Formation energy and volume per atom for a set of crystals that contain copper

This table gives calculated values of the formation energy and volume per atom for 13 crystals that contain copper. The calculations used PBE as implemented in Quantum ESPRESSO 7.5. Unlike the other columns, the mean atomic mass is not calculated but taken from the formula of each crystal.

\begin{tabular}{lrrr}
\hline
crystal & formation energy (eV/atom) & mean atomic mass (u) & volume per atom (Å³) \\
\hline
LiIn2Cu3 (P-3m1) & 0.072 & 71.20 & 18.6 \\
AlCuSeO (R3m) & -0.904 & 46.37 & 15.7 \\
CoCuSb4 (Fdd2) & -0.027 & 101.59 & 22.1 \\
LiScCu2O4 (P4/mmm) & -1.585 & 30.37 & 10.5 \\
HfCu (WC type) & 0.166 & 121.02 & 17.7 \\
AlGaCu2Se4 (I-4) & -0.548 & 67.46 & 22.4 \\
NaCu4S3O (P3m1) & -0.377 & 43.26 & 16.1 \\
MgCu2SiSe4 (P-3m1) & -0.224 & 61.92 & 23.2 \\
TiAl2Cu (Imm2) & -0.189 & 41.34 & 15.1 \\
CuAgS2 (P2\_1/c) & -0.064 & 58.88 & 19.4 \\
CrCuF4 (Cmmm) & -2.033 & 31.92 & 12.8 \\
MnCuTe2 (R-3m) & -0.033 & 93.42 & 22.3 \\
CuBS2 (R3m) & -0.117 & 34.62 & 14.8 \\
\hline
\end{tabular}

There is a tendency for a higher mean atomic mass to go with a larger volume per atom. One counterexample is HfCu, whose mean atomic mass of 121.02 u is higher than that of MgCu2SiSe4 (61.92 u), although its volume per atom, 17.7 Å³, is smaller than the 23.2 Å³ of MgCu2SiSe4. The 3 crystals that contain oxygen have a mean volume per atom of 14.1 Å³, compared with 18.8 Å³ for the others.